The table summarizes PBEsol results from VASP 6.6.1 for the ionisation energy, band gap and surface energy of 9 films with (010) faces.

| crystal | crystal structure | film | ionisation energy (eV) | band gap (eV) | surface energy (J/m²) |
|---|---|---|---|---|---|
| ZnCl2(010) | Pna2_1 | 7.8 Å | 7.529 | 3.7 | 0.3 |
| GeSe2(010) | Fdd2 | 21.6 Å | 5.859 | 1.4 | 0.3 |
| Al3GaSb3P(010) | Cm | 4.2 Å | 5.240 | 1.4 | 0.5 |
| Zn2SO(010) | Cm | 10.4 Å | 6.157 | 1.9 | 0.5 |
| MgGeAs2(010) | Pna2_1 | 8.4 Å | 5.236 | 1.0 | 0.5 |
| AlGaInP3(010) | Cm | 7.9 Å | 5.468 | 1.3 | 0.8 |
| ZrS2(010) | P2_1/c | 12.7 Å | 4.132 | 0.7 | 1.1 |
| Ga2SiGeO7(010) | Cm | 4.1 Å | 6.405 | 1.8 | 1.4 |
| Li3Al2GaO6(010) | C2/m | 4.3 Å | 5.459 | 2.4 | 2.3 |

Looking down the table, the crystals with a larger band gap mostly show a higher ionisation energy as well. Not every crystal follows this pattern. Compare Li3Al2GaO6(010) and GeSe2(010), whose band gap values are 2.4 eV and 1.4 eV, respectively. Although the band gap of Li3Al2GaO6(010) is larger, its ionisation energy (5.459 eV) is lower than that of GeSe2(010) (5.859 eV). The band gap spans from 0.7 eV for ZrS2(010) up to 3.7 eV for ZnCl2(010).